This table covers 15 crystals with the bcc structure. Their mean nearest-neighbour distance and density come from SevenNet-0 calculations run in SevenNet.

| crystal | mean nearest-neighbour distance (Å) | density (g/cm³) |
|---|---|---|
| W | 2.76 | 18.807 |
| Rh | 2.64 | 12.016 |
| Ni | 2.42 | 8.974 |
| Co | 2.42 | 8.964 |
| Mn | 2.43 | 8.273 |
| Fe | 2.46 | 8.048 |
| Cr | 2.47 | 7.425 |
| In | 3.31 | 6.848 |
| Zr | 3.11 | 6.567 |
| V | 2.60 | 6.273 |
| La | 3.63 | 6.254 |
| Ti | 2.82 | 4.622 |
| Sc | 3.18 | 3.007 |
| Al | 2.79 | 2.688 |
| Ca | 3.78 | 1.601 |

The density barely differs between V (6.273 g/cm³) and La (6.254 g/cm³), while the mean nearest-neighbour distance does: 2.60 Å against 3.63 Å. As the density increases, the mean nearest-neighbour distance mostly decreases. Compare W with Mn: the density is 18.807 g/cm³ against 8.273 g/cm³, while the mean nearest-neighbour distance is 2.76 Å against 2.43 Å, so W has the larger mean nearest-neighbour distance despite the higher density.